## Sheets that contain iodine: computed minimum direct gap, electron affinity and ionisation energy

Calculations with HSE06@PBE in GPAW 26.7.0 were carried out for 11 sheets that contain iodine, and the resulting minimum direct gap, electron affinity and ionisation energy are collected in the table. The structures used were not relaxed with the present method but had been relaxed earlier with r2SCAN+D3(BJ).

| crystal | form | minimum direct gap (eV) | electron affinity (eV) | ionisation energy (eV) |
|---|---|---|---|---|
| LaIO | single layer | 5.406 | 1.81 | 7.20 |
| Mg4I5Br3 | 2 layers | 4.685 | 2.35 | 7.04 |
| Cd2I3Cl | 2 layers | 2.961 | 3.93 | 6.89 |
| CdI2 | 2 layers | 3.401 | 3.66 | 6.86 |
| MgZnI4 | 2 layers | 3.188 | 3.90 | 6.81 |
| HgI2 | single layer | 2.862 | 3.89 | 6.75 |
| YSbI6 | single layer | 3.478 | 3.18 | 6.66 |
| ZnI2 | 2 layers | 3.585 | 3.02 | 6.58 |
| BiSbI6 | 2 layers | 2.792 | 3.76 | 6.53 |
| SbI3 | 2 layers | 2.777 | 3.69 | 6.42 |
| NbI2O | 2 layers | 1.844 | 3.81 | 5.49 |

On the whole, ionisation energy increases along with minimum direct gap: where the minimum direct gap is larger, the ionisation energy is usually higher too. Exceptions exist, such as ZnI2 compared with Cd2I3Cl. The minimum direct gap of ZnI2 (3.585 eV) is larger than that of Cd2I3Cl (2.961 eV), but its ionisation energy (6.58 eV) is lower than 6.89 eV. The lowest ionisation energy is obtained for NbI2O (5.49 eV) and the highest ionisation energy for LaIO (7.20 eV).